Calculated outward shift of the neighbours and maximum shift of a host atom for germanium vacancies

The table lists the outward shift of the neighbours and maximum shift of a host atom of 11 germanium vacancies, calculated with Tersoff in LAMMPS.

| crystal | crystal structure | defect | mean outward shift of neighbours (Å) | max. shift of a host atom (Å) |
|---|---|---|---|---|
| Si3Ge | P3m1 | Ge vacancy (site 3 of 4), cell of 47 atoms | -0.58 | 1.843 |
| SiGe2 | F222 | Ge vacancy (next to 4 Si), −1% biaxial strain in the (110) plane, cell of 29 atoms | -0.48 | 0.594 |
| Si9Ge5 | Cm | Ge vacancy (site 1 of 5), cell of 27 atoms | -0.29 | 0.968 |
| Si7Ge3 | R3m | Ge vacancy (site 3 of 3), cell of 29 atoms | -0.15 | 0.540 |
| Si5Ge2 | R3m | Ge vacancy (site 4 of 4), cell of 41 atoms | -0.14 | 0.622 |
| SiGe | P-6m2 | Ge vacancy (next to 4 Ge), cell of 31 atoms | 0.06 | 0.092 |
| SiGe3 | C2/m | Ge vacancy (site 2 of 6), cell of 31 atoms | 0.09 | 0.131 |
| Si7Ge9 | Pm | Ge vacancy (site 8 of 9), cell of 31 atoms | 0.09 | 0.145 |
| SiGe7 | Cm | Ge vacancy (site 5 of 7), cell of 31 atoms | 0.09 | 0.120 |
| SiGe15 | P3m1 | Ge vacancy (site 10 of 15), cell of 47 atoms | 0.13 | 0.133 |
| SiGe6 | C2/m | Ge vacancy (site 1 of 6), cell of 41 atoms | 0.13 | 0.200 |

Where the maximum shift of a host atom is larger, the outward shift of the neighbours is usually smaller. The Ge vacancy in SiGe6 runs against this: its maximum shift of a host atom is larger than that of the Ge vacancy in SiGe (0.200 Å against 0.092 Å), yet its outward shift of the neighbours is larger (0.13 Å against 0.06 Å).